### Lattice parameter a and band gap of crystals of space group R3

We calculate the lattice parameter a and band gap of 6 crystals of space group R3 with BLYP in VASP and collect the values in the table below. Unlike the other columns, the mean atomic mass follows directly from the formula.

| crystal | mean atomic mass (u) | a (Å) | band gap (eV) |
|---|---|---|---|
| Al3GaO6 | 24.7 | 4.91 | 4.4 |
| ScAl3O6 | 22.2 | 4.99 | 5.0 |
| Al3InO6 | 29.2 | 5.04 | 3.4 |
| Al3BiO6 | 38.6 | 5.18 | 2.8 |
| CoNi3Si4 | 43.4 | 6.48 | 0.0 |
| Al4CoNi3 | 42.9 | 6.61 | 0.0 |

In most pairs of crystals, the one with the larger band gap has the smaller lattice parameter a. ScAl3O6 breaks the pattern relative to Al3GaO6. Its band gap is larger (5.0 eV against 4.4 eV), and still its lattice parameter a is larger (4.99 Å against 4.91 Å). The band gaps here come from BLYP, which usually gives smaller values than experiment.